# Calculated mean nearest-neighbour distance, shear modulus and longitudinal speed of sound of crystals that contain nickel

Listed here are the mean nearest-neighbour distance, shear modulus and longitudinal speed of sound of 11 crystals that contain nickel, as obtained from MACE-MPA-0 calculations run in MACE.

| crystal | structure | mean nearest-neighbour distance (Å) | shear modulus (GPa) | longitudinal speed of sound (km/s) |
|---|---|---|---|---|
| ScNiSb | half-Heusler | 2.646 | 66.5 | 5.63 |
| Fe2NiPt | Cmmm | 2.623 | 84.6 | 5.12 |
| CoNi2Pd | Cmmm | 2.580 | 91.2 | 5.74 |
| NiAs2 | fluorite | 2.555 | 20.7 | 4.68 |
| FeNiSb | P-62m | 2.541 | 22.5 | 4.09 |
| Mn2CoNiSb2 | R3m | 2.536 | 61.7 | 5.00 |
| Co2NiIr | P4/mmm | 2.535 | 128.2 | 5.62 |
| Ni3Pd | Imm2 | 2.531 | 76.7 | 5.51 |
| Fe2Ni3 | R-3m | 2.517 | 76.1 | 5.74 |
| FeCoNi2 | Pmm2 | 2.498 | 93.9 | 6.06 |
| FeCoNi2 | Pmmm | 2.469 | 101.3 | 6.26 |

The highest shear modulus in the table belongs to Co2NiIr, at 128.2 GPa. The lowest belongs to NiAs2, at 20.7 GPa. There is a tendency for the longitudinal speed of sound to be higher when the shear modulus is higher. One exception is Fe2NiPt. Its shear modulus is higher than that of ScNiSb (84.6 GPa against 66.5 GPa), and still its longitudinal speed of sound, at 5.12 km/s, is lower than that of ScNiSb, at 5.63 km/s. The 5 crystals that contain cobalt have a mean shear modulus of 95.3 GPa. For the others, the mean is 57.9 GPa.